## Computed band gap, ionisation energy and electron affinity for films that contain oxygen

The table below gives band gap, ionisation energy and electron affinity for 10 films that contain oxygen. All values were obtained from PBEsol calculations carried out in Quantum ESPRESSO 7.5. All structures used here were relaxed beforehand with PBE.

```
crystal,crystal structure,film,band gap (eV),ionisation energy (eV),electron affinity (eV)
HfGeO4(001),I4_1/a,7.9 Å,3.5,7.55,4.1
ScTaO4(001),P2/c,7.7 Å,3.0,6.52,3.5
Zr2SnO6(010),–,"8 Å, Sn at the surface",1.7,5.89,4.2
LaYO3(11-20),P3m1,7.6 Å,2.9,4.24,1.4
TiSiO4(010),Cmmm,9.5 Å,0.6,7.40,6.8
MgSiO3(10-11),R-3,7.9 Å,3.2,5.56,2.4
Ti2Ge3O10(001),–,"7 Å, Ti at the surface",1.5,5.47,3.9
Al2O3(0001),R-3c,8.8 Å,4.7,6.61,1.9
HfO2(100),P4_2/nmc,9.0 Å,3.1,5.06,1.9
SiO2(110),I-4,18.8 Å,3.8,8.12,4.3
```

As a rule, though not without exceptions, the crystals with the larger electron affinities also show the higher ionisation energies. Ti2Ge3O10(001) runs against this trend. Its electron affinity is larger than that of Al2O3(0001) (3.9 eV against 1.9 eV), yet its ionisation energy is lower (5.47 eV against 6.61 eV). Taking only the 3 crystals that contain silicon, the mean ionisation energy comes to 7.03 eV. Over all other entries it is 5.91 eV.